### Films that contain potassium: calculated band gap and surface energy

We calculated the band gap and surface energy of 7 films that contain potassium with PBEsol, using the unnamed plane-wave code, and the results are collected in the table.

| crystal | crystal structure | film | band gap (eV) | surface energy (J/m²) |
|---|---|---|---|---|
| KAuS(100) | Cmcm | 9.4 Å | 1.92 | 0.21 |
| KMnCoAs2(100) | I-4m2 | 5.7 Å | 0.00 | 1.07 |
| KBrO3(11-20) | R3m | 8.9 Å | 4.15 | 0.16 |
| KAgTe(100) | P4/nmm | 11.8 Å | 0.81 | 0.30 |
| KAgSiO3(001) | C2/c | 7.5 Å | 2.28 | 0.25 |
| KAg2AsO4(100) | I-42m | 5.9 Å | 0.86 | 0.30 |
| KNi2Se2(100) | I4/mmm | 7.7 Å | 0.00 | 0.42 |

Among the crystals, 3 contain oxygen. Their mean band gap is 2.43 eV, whereas that of the others is 0.68 eV. On the whole, crystals with a higher surface energy have a smaller band gap, though there are exceptions. KAgSiO3(001) does not fit this tendency: its surface energy is higher than that of KAuS(100) (0.25 J/m² against 0.21 J/m²), yet its band gap is larger (2.28 eV against 1.92 eV).